# Calculated density of states near the Fermi level and work function of films with (110) faces that contain germanium

The calculations cover 15 films with (110) faces that contain germanium. They were run with r2SCAN in VASP. The table collects the resulting density of states near the Fermi level and work function. Structure relaxation was done separately, with PBEsol.

| crystal | crystal structure | film | DOS within 0.2 eV of the Fermi level (states/eV per atom) | work function (eV) |
|---|---|---|---|---|
| Si2GeC(110) | Pmn2_1 | 9.2 Å | 0.18 | 4.380 |
| NiPdSiGe(110) | Pmm2 | 4.6 Å | 0.27 | 4.737 |
| Ti7Ru14Si5Ge2(110) | – | 15 Å, Ge at the surface | 0.27 | 4.279 |
| Zr3Si2Ge(110) | – | 10 Å, Ge at the surface | 0.32 | 4.415 |
| Li2AgGe(110) | Heusler | 6.6 Å | 0.38 | 3.874 |
| Al6Rh5Ru5Ge4(110) | – | 10 Å, Ge at the surface | 0.42 | 4.809 |
| GeSnSb2(110) | I-42d | 8.6 Å | 0.42 | 4.288 |
| La5Al3Ge5Sn2(110) | – | 8 Å, Sn at the surface | 0.46 | 3.659 |
| MoSiGe(110) | C2/m | 9.0 Å | 0.49 | 4.981 |
| NiGe(110) | Pnma | 7.2 Å | 0.52 | 4.549 |
| MnRh2Ge(110) | Heusler | 4.3 Å | 0.53 | 4.611 |
| TiTaSi2Ge2(110) | F222 | 8.5 Å | 0.56 | 4.205 |
| NiRuGe2(110) | P4/mmm | 6.4 Å | 0.57 | 4.628 |
| LaNi2SiGe(110) | I4mm | 6.2 Å | 0.58 | 3.759 |
| TiNbGe4(110) | F222 | 8.6 Å | 0.61 | 4.103 |

There is no clear tendency linking the work function to the density of states near the Fermi level here. The work function is largest for MoSiGe(110) (4.981 eV). It is smallest for La5Al3Ge5Sn2(110) (3.659 eV).